Crystals that contain zinc: volume per atom, formation energy and density

What follows are calculated volume per atom, formation energy and density for 9 crystals that contain zinc. I did the calculations in VASP at the PBE level. Keep in mind that the mean atomic mass is not a computed result. It is fixed by the composition.

\begin{tabular}{lrrrr}
\hline
crystal & volume per atom (Å³) & formation energy (eV/atom) & density (g/cm³) & mean atomic mass (u) \\
\hline
CaZnI2F2 (R-3m) & 34.8 & -1.7330 & 3.155 & 66.21 \\
Mg2ZnCdAgAu (P3m1) & 18.9 & -0.2349 & 7.798 & 88.54 \\
LuZnTlC2 (P-4m2) & 18.6 & 0.7656 & 8.372 & 93.75 \\
Ce2Zn17 (R-3m) & 16.5 & -0.2230 & 7.360 & 73.25 \\
Zn5Si (R32) & 16.4 & 0.1483 & 5.979 & 59.16 \\
TiZnPd2 (P4/mmm) & 15.3 & -0.5422 & 8.864 & 81.52 \\
Zn2CdO3 (Cm) & 13.8 & -1.2591 & 5.837 & 48.53 \\
MgZn2SnO4 (C2/m) & 12.3 & -1.4582 & 5.711 & 42.22 \\
ZnCdO2 (Pm) & 12.0 & -1.1088 & 7.261 & 52.45 \\
\hline
\end{tabular}

TiZnPd2 comes out on top in density at 8.864 g/cm³, while CaZnI2F2 sits at the bottom with 3.155 g/cm³. As far as I can see, mean atomic mass and density tend to rise together here. One case that goes against this is CaZnI2F2 and Zn2CdO3: CaZnI2F2 has the higher mean atomic mass of the two (66.21 u against 48.53 u), yet its density of 3.155 g/cm³ is lower than the 5.837 g/cm³ of Zn2CdO3. The reason CaZnI2F2 comes out less dense than Zn2CdO3, despite its heavier atoms, is the volume per atom. It is 34.8 Å³ for CaZnI2F2 and 13.8 Å³ for Zn2CdO3. Keep in mind that a calculation like this does not show whether each crystal can be made, and a few exist only on paper.